Films that contain hafnium and their calculated surface energy and minimum direct gap

The table below lists the surface energy and minimum direct gap of 10 films that contain hafnium, all calculated with PBEsol in the unnamed plane-wave code.

```
crystal,crystal structure,film,surface energy (J/m²),minimum direct gap (eV)
K2HfSb2S6(10-10),P-3,11.7 Å,0.4,1.452
ZrHf3O8(100),Cmmm,6.8 Å,0.9,3.959
ZrHfO4(010),Pmmn,3.6 Å,1.0,3.719
Hf2CN4(10-11),P-3m1,14.2 Å,1.0,2.724
HfNF(110),half-Heusler,16.3 Å,1.1,3.453
HfTiO4(001),P2/c,5.1 Å,1.2,2.929
Sr2ZrHfO6(100),I4/m,11.5 Å,1.2,3.904
Y2Hf2O7(010),C2/m,9.4 Å,1.3,3.721
HfGeO4(101),I4_1/a,13.2 Å,1.7,3.505
Sr2HfSiO6(110),Fm-3m,8.2 Å,2.4,1.300
```

- For these crystals, the surface energy and the minimum direct gap appear to be unrelated.
- The highest surface energy in the table belongs to Sr2HfSiO6(110) (2.4 J/m²), the lowest to K2HfSb2S6(10-10) (0.4 J/m²).
- The mean surface energy is 1.4 J/m² for the 7 crystals that contain oxygen and 0.8 J/m² for all other crystals in the table.